For this sheet I ran PBEsol calculations in Quantum ESPRESSO 7.5 on 13 crystals of space group P3m1. The table gives the resulting formation energy, density and volume per atom. I obtained the mean atomic mass from the formula of each crystal, not from the calculations.

```
crystal     mean atomic mass (u)  formation energy (eV/atom)  density (g/cm³)  volume per atom (Å³)
ScAl5N6                    21.99                       -1.49              3.3                  11.1
Sc2GaInN4                  41.31                       -1.00              5.0                  13.7
BaSrCdAs2                  97.44                       -0.82              5.4                  29.7
Zn7CdTe2S6                 63.60                       -0.63              4.8                  21.9
Cd4TeSe3                  101.77                       -0.49              5.7                  29.7
TaCrCN                     64.74                       -0.48             11.2                   9.6
MgHg5S6                   101.63                       -0.38              6.8                  25.0
AlGa2As3                   65.20                       -0.35              4.8                  22.8
MgGeAs2                    61.69                       -0.10              4.1                  25.2
Hf2TaSi3C6                 57.85                       -0.07              7.6                  12.6
In6PN5                     65.83                        0.01              6.5                  16.8
Ge11Sn5                    87.03                        0.06              5.5                  26.3
SiGe2Sn                    73.01                        0.08              4.9                  24.8
```

The mean atomic mass is nearly the same for TaCrCN and AlGa2As3 (64.74 u and 65.20 u), yet their volumes per atom differ clearly: 9.6 Å³ and 22.8 Å³. In most cases, the crystal with the higher mean atomic mass also has the larger volume per atom. Not every pair follows this. For In6PN5 the mean atomic mass is 65.83 u and for MgGeAs2 it is 61.69 u, so In6PN5 has the higher mean atomic mass, yet the volume per atom of In6PN5, 16.8 Å³, is smaller than that of MgGeAs2, 25.2 Å³.